In the table, 14 crystals that contain cobalt appear with their transverse speed of sound and longitudinal speed of sound. Each value was calculated with SevenNet-0 in SevenNet.

```
crystal       structure  transverse speed of sound (km/s)  longitudinal speed of sound (km/s)
CoNiAsP            P3m1                              1.94                                 5.3
TiCo2MoSi2       Pmn2_1                              2.79                                 6.5
HfTiTaCo9          P4mm                              2.20                                 4.8
CoNiCu2           I-4m2                              2.26                                 5.1
Co2NiPt3           C2/m                              2.14                                 4.6
LiSc2Co         Heusler                              2.07                                 4.9
Co3Ni5Si3Ge5         Pm                              2.25                                 5.2
TaAlCoNi           P4mm                              2.23                                 4.9
Co2NiPd            Pmmm                              2.60                                 5.5
Co4NiGe           P-6m2                              2.44                                 5.4
Na2GaCoO4         P-3m1                              2.94                                 5.5
Al5Co2Rh3          C2/m                              2.43                                 5.7
Al6CoNiRu4         Cmmm                              2.73                                 5.8
TiBeCo2         Heusler                              3.29                                 6.3
```

At one end of the range stood TiCo2MoSi2, with a longitudinal speed of sound of 6.5 km/s, the highest longitudinal speed of sound in the table. At the other end stood Co2NiPt3, with 4.6 km/s. Crystals with a higher longitudinal speed of sound mostly had a higher transverse speed of sound as well, though the tendency was not strict. For CoNiAsP compared with TaAlCoNi, the tendency was reversed. The longitudinal speed of sound was 5.3 km/s against 4.9 km/s, while the transverse speed of sound was 1.94 km/s against 2.23 km/s, so CoNiAsP had the higher longitudinal speed of sound and still the lower transverse speed of sound. Another departure appeared when Al6CoNiRu4 was compared with Na2GaCoO4. Although Al6CoNiRu4 had a higher longitudinal speed of sound (5.8 km/s versus 5.5 km/s), the transverse speed of sound we obtained for it, 2.73 km/s, was lower than that of Na2GaCoO4, which was 2.94 km/s.

Whether all of these crystals can actually be made was not settled by the calculations, and some of them exist only on paper.